# Table of minimum direct gaps for crystals that contain niobium

The table lists 13 crystals that contain niobium together with their minimum direct gaps, calculated with rSCAN in Quantum ESPRESSO 7.5. The structures used here are those obtained earlier by relaxation with PBEsol. Mean atomic masses are included for reference. They are fixed by the formula and are not calculated quantities.

```
crystal            mean atomic mass (u)  minimum direct gap (eV)
YNbO4 (P-4m2)                      41.0                    2.546
LaNbO4 (P-4m2)                     49.3                    2.426
Rb3TaNb2O9 (Cm)                    51.1                    2.982
LiNbO3 (R-3c)                      29.6                    3.114
TaNbO5 (Pmm2)                      50.6                    3.062
Li3TaNb2O9 (Cm)                    35.4                    3.684
ScNbO4 (P-4m2)                     33.6                    2.623
Na3TaNb2O9 (Amm2)                  38.6                    2.900
KLiNb2O6 (R32)                     32.8                    2.379
Cs3TaNb2O9 (P4mm)                  60.6                    3.018
YNbSN2 (P-6m2)                     48.4                    0.697
LiNbO3 (Pna2_1)                    29.6                    3.597
TaNbO5 (I4mm)                      50.6                    1.593
```

With respect to the minimum direct gap, the extremes are Li3TaNb2O9 at 3.684 eV and YNbSN2 at 0.697 eV. The mean atomic mass gives no reliable indication of the minimum direct gap in this set. In the series ScNbO4 2.623 eV, YNbO4 2.546 eV, LaNbO4 2.426 eV, a single element is replaced by the next one down its group, and the minimum direct gap falls at each step.